Density of states near the Fermi level and mean nearest-neighbour distance of films with (001) faces that contain tin

The table lists the density of states near the Fermi level and mean nearest-neighbour distance of 10 films with (001) faces that contain tin. All values were calculated with PBEsol in GPAW.

| crystal | crystal structure | film | DOS within 0.2 eV of the Fermi level (states/eV per atom) | mean nearest-neighbour distance (Å) |
|---|---|---|---|---|
| Li2AgSn2(001) | I4_1/amd | 5.0 Å | 0.6 | 2.702 |
| Ge3Sn4(001) | C2/m | 12.3 Å | 0.4 | 2.810 |
| Cu2Au2SnPb(001) | – | 13 Å, Pb at the surface | 0.4 | 2.713 |
| CuAuSn(001) | – | 13 Å, Sn at the surface | 0.4 | 2.714 |
| SnC(001) | Pnnm | 7.1 Å | 0.3 | 1.812 |
| Ga3Au4Sn(001) | – | 13 Å, Sn at the surface | 0.4 | 2.623 |
| AlCu3Sn(001) | – | 8 Å, Sn at the surface | 0.3 | 2.458 |
| Sn(001) | fcc | 9.5 Å | 0.5 | 3.228 |
| SrSnP(001) | – | 9 Å, Sn at the surface | 0.5 | 2.622 |
| SnTe2(001) | Pa-3 | 3.7 Å | 0.1 | 2.798 |

The density of states near the Fermi level does not tell us much about the mean nearest-neighbour distance in this table. There is no clear pattern. The mean nearest-neighbour distance is largest for Sn(001), at 3.228 Å. It is smallest for SnC(001), at 1.812 Å.